Mean nearest-neighbour distance, work function and density of states near the Fermi level of films that contain carbon

Below, the table shows the mean nearest-neighbour distance, work function and density of states near the Fermi level of 10 films that contain carbon, as we calculate them with PBE in CP2K.

```json
[
  {"crystal": "ZrHfC2(110)", "crystal structure": "P4/mmm", "film": "9.3 Å", "mean nearest-neighbour distance (Å)": 2.27, "work function (eV)": 4.140, "DOS within 0.2 eV of the Fermi level (states/eV per atom)": 0.1},
  {"crystal": "Zr2AlInC2N2(110)", "crystal structure": "–", "film": "9 Å, Al at the surface", "mean nearest-neighbour distance (Å)": 2.16, "work function (eV)": 4.058, "DOS within 0.2 eV of the Fermi level (states/eV per atom)": 0.2},
  {"crystal": "TiTa2C3(010)", "crystal structure": "Immm", "film": "8.9 Å", "mean nearest-neighbour distance (Å)": 2.12, "work function (eV)": 3.674, "DOS within 0.2 eV of the Fermi level (states/eV per atom)": 0.3},
  {"crystal": "Ta2NbC3(110)", "crystal structure": "–", "film": "9 Å, Nb at the surface", "mean nearest-neighbour distance (Å)": 2.16, "work function (eV)": 3.788, "DOS within 0.2 eV of the Fermi level (states/eV per atom)": 0.4},
  {"crystal": "Si3Ge2C(11-20)", "crystal structure": "P3m1", "film": "5.4 Å", "mean nearest-neighbour distance (Å)": 2.17, "work function (eV)": 4.635, "DOS within 0.2 eV of the Fermi level (states/eV per atom)": 0.4},
  {"crystal": "Ta10Si2C3S5(11-20)", "crystal structure": "–", "film": "8 Å, Si at the surface", "mean nearest-neighbour distance (Å)": 2.28, "work function (eV)": 4.670, "DOS within 0.2 eV of the Fermi level (states/eV per atom)": 0.5},
  {"crystal": "TaC(11-20)", "crystal structure": "P6_3/mmc", "film": "7.4 Å", "mean nearest-neighbour distance (Å)": 2.09, "work function (eV)": 4.132, "DOS within 0.2 eV of the Fermi level (states/eV per atom)": 0.5},
  {"crystal": "NbC(110)", "crystal structure": "zinc blende", "film": "5.1 Å", "mean nearest-neighbour distance (Å)": 2.04, "work function (eV)": 3.911, "DOS within 0.2 eV of the Fermi level (states/eV per atom)": 0.6},
  {"crystal": "TiNbC(11-20)", "crystal structure": "P3m1", "film": "7.7 Å", "mean nearest-neighbour distance (Å)": 2.08, "work function (eV)": 3.197, "DOS within 0.2 eV of the Fermi level (states/eV per atom)": 0.8},
  {"crystal": "TaNbC(11-20)", "crystal structure": "P3m1", "film": "6.2 Å", "mean nearest-neighbour distance (Å)": 2.11, "work function (eV)": 3.457, "DOS within 0.2 eV of the Fermi level (states/eV per atom)": 0.9}
]
```

Most crystals follow one pattern here: the larger the mean nearest-neighbour distance, the larger the work function. Compared with TaC(11-20), Ta2NbC3(110) goes against the trend. It has a larger mean nearest-neighbour distance, 2.16 Å instead of 2.09 Å, and still its work function of 3.788 eV is smaller than the 4.132 eV of TaC(11-20).